# Mean nearest-neighbour distance, formation energy and maximum atomic spin moment for a set of crystals that contain barium

So far, 11 crystals that contain barium have been calculated with PBE in VASP, and their mean nearest-neighbour distance, formation energy and maximum atomic spin moment are listed in the table. The mean atomic mass is not a calculated result but follows from the formula.

| crystal | structure | mean nearest-neighbour distance (Å) | formation energy (eV/atom) | mean atomic mass (u) | max. spin moment of an atom (μB) |
|---|---|---|---|---|---|
| BaCaV2O6 | P-6m2 | 2.1203 | -2.5454 | 37.5 | 0.2 |
| Ba3Cr2O8 | R-3m | 1.9306 | -2.5397 | 49.5 | 0.9 |
| Ba2HfVO6 | P4/mmm | 2.1746 | -2.9859 | 60.0 | 1.0 |
| BaSrRuSnO6 | I-4 | 2.1606 | -1.9264 | 54.1 | 1.4 |
| BaFe2As2 | I4/mmm | 2.5635 | -0.5628 | 79.8 | 1.4 |
| BaFeAgAs2 | I-4m2 | 2.7513 | -0.4397 | 90.2 | 2.9 |
| BaCrO2 | P4/mmm | 2.2005 | -2.0354 | 55.3 | 3.0 |
| BaHfFe2O6 | R32 | 2.0234 | -2.0218 | 52.4 | 3.1 |
| Ba2MnCoO5 | P4/mmm | 2.1160 | -1.9557 | 52.1 | 3.5 |
| Ba2NdIn | Heusler | 3.7748 | 0.0893 | 133.4 | 3.5 |
| BaEuAl8 | Cmmm | 2.8044 | -0.2587 | 50.5 | 6.6 |

Ranked by formation energy, Ba2NdIn stands at the top with 0.0893 eV/atom and Ba2HfVO6 at the bottom with -2.9859 eV/atom. Where the mean nearest-neighbour distance is larger, the formation energy is usually higher too. The trend does not hold for Ba2HfVO6 and BaHfFe2O6. Although Ba2HfVO6 has the larger mean nearest-neighbour distance (2.1746 Å against 2.0234 Å), its formation energy is lower: -2.9859 eV/atom against -2.0218 eV/atom. Another exception concerns BaCrO2 and BaSrRuSnO6. With 2.2005 Å against 2.1606 Å, BaCrO2 has the larger mean nearest-neighbour distance of the two, but its formation energy (-2.0354 eV/atom) is lower than that of BaSrRuSnO6 (-1.9264 eV/atom). Averaged over the 7 crystals that contain oxygen, the formation energy is -2.2872 eV/atom, compared with -0.2930 eV/atom for all others.